**Table of maximum atomic spin moment and maximum gap near the Fermi level, point defects in crystals that contain sulfur**

The table lists the maximum atomic spin moment and maximum gap near the Fermi level of 10 point defects in crystals that contain sulfur, calculated with r2SCAN in VASP. The structures used here were first relaxed with PBEsol.

```
crystal      crystal structure                                                               defect  max. spin moment of an atom (μB)  max. gap near the Fermi level (eV)
MnS                       R-3m                                          S vacancy, cell of 27 atoms                              4.29                               1.145
NaCrS2                    R-3m                                           Ni-doped, cell of 28 atoms                              3.01                               0.828
CaSO4                     Cmcm                                          S vacancy, cell of 35 atoms                              1.29                               2.922
Zn2Cd3Se2S3                 Cm                                           Bi-doped, cell of 30 atoms                              0.41                               0.461
CaS                  rock salt                                                              12.5% P                              0.32                               1.891
MgCdSeS                    R3m                                            P-doped, cell of 28 atoms                              0.29                               1.467
Mg3CdS4                    R3m  In-doped, −1.5% biaxial strain in the (111) plane, cell of 32 atoms                              0.25                               2.580
Al2PbS4                   Cccm                                     H interstitial, cell of 29 atoms                              0.16                               1.863
In4Se3S                      –                                                      6.25% Cd, sheet                              0.14                               1.530
ScInCS                    P3m1                                         In vacancy, cell of 35 atoms                              0.12                               0.642
```

The maximum gap near the Fermi level and the maximum atomic spin moment show no consistent connection here. Range of the maximum gap near the Fermi level: from 0.461 eV for Bi-doped Zn2Cd3Se2S3 to 2.922 eV for the S vacancy in CaSO4.